Calculated lattice parameter c, minimum optical phonon frequency, volume per atom and maximum zone-centre phonon frequency without LO shift for crystals of the NiAs type

We calculated the lattice parameter c, minimum optical phonon frequency, volume per atom and maximum zone-centre phonon frequency without LO shift of 11 crystals of the NiAs type with PBEsol. The calculations were run in CP2K, and the results are collected in the table below.

```
crystal   c (Å)  min. optical phonon at Γ (cm⁻¹)  volume per atom (Å³)  max. phonon at Γ, no LO shift (cm⁻¹)
NbTe     7.4905                              128                21.471                                205.61
ScTe     6.9315                              123                24.796                                232.19
WN       5.7408                              122                 9.896                                619.17
RhBi     5.6521                               91                21.764                                186.23
AuSn     5.5423                               54                23.305                                161.94
PdSn     5.5262                              108                20.599                                214.52
PtBi     5.4913                               70                23.389                                170.17
PtSn     5.4670                               75                20.776                                186.07
VN       5.2701                              291                 8.452                                630.04
NiSn     5.0372                              135                17.467                                230.01
CoS      5.0285                               98                11.947                                331.00
```

Broadly, the volume per atom moves against the maximum zone-centre phonon frequency without LO shift: a higher maximum zone-centre phonon frequency without LO shift mostly goes with a smaller volume per atom. One exception is ScTe. Its maximum zone-centre phonon frequency without LO shift is higher than that of PtSn (232.19 cm⁻¹ against 186.07 cm⁻¹), yet its volume per atom is larger (24.796 Å³ against 20.776 Å³). The volume per atom rises at every step along NiSn 17.467 Å³, PdSn 20.599 Å³, PtSn 20.776 Å³. In this series one element is replaced by the next one down its group, and nothing else changes. ScTe and NiSn have nearly the same maximum zone-centre phonon frequency without LO shift (232.19 cm⁻¹ and 230.01 cm⁻¹), but clearly different volumes per atom: 24.796 Å³ and 17.467 Å³.